Numerical results for crystals that contain silicon: mean nearest-neighbour distances

The following table holds the mean nearest-neighbour distances of 9 crystals that contain silicon. The values come from calculations in UPET 0.3.1 with PET-OMAD-S. The mean atomic mass is taken from the formula, not calculated.

```
crystal            mean nearest-neighbour distance (Å)  mean atomic mass (u)
ZrSi2O6 (C2)                                      1.66                  27.0
Si5GeN8 (R-3m)                                    1.82                  23.2
Mg3Si2SnN6 (P31m)                                 1.84                  27.7
Si4GeC (P-1)                                      2.00                  32.8
SiGe2Sn (Cm)                                      2.48                  73.0
SiGe3Sn2 (Cm)                                     2.49                  80.6
ZrTaW2Si8 (C222)                                  2.55                  72.0
HfTiSi2 (R-3m)                                    2.55                  70.6
Ta6SiGe (Pm-3)                                    2.61                 148.3
```

The mean nearest-neighbour distance ranges from 1.66 Å for ZrSi2O6 to 2.61 Å for Ta6SiGe. Ordering the crystals by mean nearest-neighbour distance shows that the mean atomic mass is generally higher where the mean nearest-neighbour distance is larger. Compared with SiGe2Sn, HfTiSi2 has a larger mean nearest-neighbour distance (2.55 Å against 2.48 Å) but a mean atomic mass that is lower (70.6 u against 73.0 u). This pair runs against the tendency.